The table lists the mean nearest-neighbour distance and surface energy of 18 films with (0001) faces, all calculated with r2SCAN in GPAW 26.7.0.

| crystal | crystal structure | film | mean nearest-neighbour distance (Å) | surface energy (J/m²) |
|---|---|---|---|---|
| NbSi2(0001) | P6_222 | 13.1 Å | 2.572 | 2.39 |
| GaAs(0001) | R-3m | 20.0 Å | 2.470 | 1.40 |
| WSi2(0001) | P6_222 | 8.8 Å | 2.488 | 2.03 |
| Li(0001) | hcp | 20.0 Å | 3.029 | 0.50 |
| Ga(0001) | R-3m | 6.1 Å | 2.515 | 0.60 |
| HfC(0001) | P6_3/mmc | 11.6 Å | 2.220 | 1.74 |
| Zr(0001) | P6/mmm | 8.3 Å | 2.980 | 2.18 |
| Al(0001) | P6_3/mmc | 16.5 Å | 2.812 | 0.93 |
| LuAl3(0001) | P6_3/mmc | 4.6 Å | 2.722 | 1.27 |
| WMo2(0001) | CdI2 type | 13.6 Å | 2.632 | 3.31 |
| B(0001) | R-3m | 12.5 Å | 1.715 | 3.74 |
| Ge(0001) | hcp | 7.5 Å | 2.920 | 0.52 |
| Na3Bi(0001) | P6_3/mmc | 14.4 Å | 3.156 | 0.28 |
| Te(0001) | P3_121 | 4.0 Å | 2.581 | 0.39 |
| Ag(0001) | P6_3/mmc | 16.4 Å | 2.898 | 0.92 |
| AgAu2(0001) | CdI2 type | 14.1 Å | 2.903 | 0.76 |
| Bi(0001) | R-3m | 3.9 Å | 3.085 | 0.15 |
| Na3Sb(0001) | P6_3/mmc | 14.3 Å | 3.098 | 0.30 |

On the whole, the mean nearest-neighbour distance is smaller where the surface energy is higher. An exception is Zr(0001): its surface energy is higher than that of Ga(0001) (2.18 J/m² against 0.60 J/m²), yet its mean nearest-neighbour distance is larger (2.980 Å against 2.515 Å). A further exception is WMo2(0001): its surface energy of 3.31 J/m² is higher than the 1.40 J/m² of GaAs(0001), yet its mean nearest-neighbour distance of 2.632 Å is larger than the 2.470 Å of GaAs(0001). B(0001) shows the highest surface energy in the table (3.74 J/m²), Bi(0001) the lowest (0.15 J/m²).